Crystals that contain gallium: density, band gap and volume per atom

Calculations with PW91 in GPAW 26.7.0 gave density, band gap and volume per atom for 11 crystals that contain gallium, as tabulated below.

```
crystal            density (g/cm³)  band gap (eV)  volume per atom (Å³)
Nb6GaSb (Pm-3)               8.658           0.00                17.955
LaYGa2O6 (R32)               6.476           3.38                11.878
ZnGa2O4 (spinel)             5.882           2.29                10.842
Ga3As2N (Cmc2_1)             5.415           0.40                19.064
GaInSb2 (P3m1)               5.407           0.00                32.863
GaSb (wurtzite)              5.325           0.00                29.855
Ga3SbAs2 (I-4m2)             5.153           0.00                25.819
MgGa2O4 (spinel)             4.975           3.13                10.860
Ga3As2P (I-4m2)              4.698           0.51                22.973
Al2Ga2As3P (Fmm2)            4.055           1.10                22.989
Al2Ga2AsP3 (Fmm2)            3.461           1.45                21.665
```

Values of volume per atom range from 10.842 Å³ for ZnGa2O4 to 32.863 Å³ for GaInSb2. Volume per atom generally runs against band gap: crystals whose band gap is larger mostly have a smaller volume per atom. Al2Ga2As3P and Nb6GaSb do not fit this pattern. Band gap is larger for Al2Ga2As3P (1.10 eV against 0.00 eV), while its volume per atom is larger (22.989 Å³ against 17.955 Å³). The same deviation appears for LaYGa2O6 and ZnGa2O4. With 3.38 eV against 2.29 eV, the band gap of LaYGa2O6 is larger. Its volume per atom, 11.878 Å³, is nevertheless larger than that of ZnGa2O4, 10.842 Å³. Mean volume per atom is 11.193 Å³ for the 3 crystals that contain oxygen and 24.148 Å³ for the rest. Measured band gaps are usually larger than those calculated with PW91.